Using PBEsol in VASP, we calculate the bulk modulus, maximum zone-centre phonon frequency without LO shift, elastic constant C11 and shear modulus for each of 9 crystals that contain gold. The table shows the values.

```
crystal,bulk modulus (GPa),"max. phonon at Γ, no LO shift (cm⁻¹)",C11 (GPa),shear modulus (GPa)
V3Au (Pm-3n),212.02,238.4,381.78,76
Zr4AuP (P4/mcc),139.80,318.4,213.28,63
Mn2CoAu (P4/mmm),164.99,277.5,224.38,62
Au8Pt (I4/mmm),185.92,139.6,228.91,29
InAg2Au (P4/mmm),115.08,153.7,136.69,26
AgAuSn (I4/mmm),99.61,149.2,118.19,25
AuIrTe2 (R-3m),89.83,223.5,122.58,25
ZnAlAu (half-Heusler),106.66,234.7,121.72,17
AuSn3 (Cu3Au type),71.12,121.0,74.58,8
```

Crystals with a higher elastic constant C11 mostly have a higher shear modulus as well. The tendency does not hold for Au8Pt and Zr4AuP. Although Au8Pt has the higher elastic constant C11 of the two, 228.91 GPa against 213.28 GPa, its shear modulus of 29 GPa is lower than the 63 GPa of Zr4AuP. V3Au has the highest shear modulus in the table, 76 GPa, and AuSn3 has the lowest shear modulus, 8 GPa.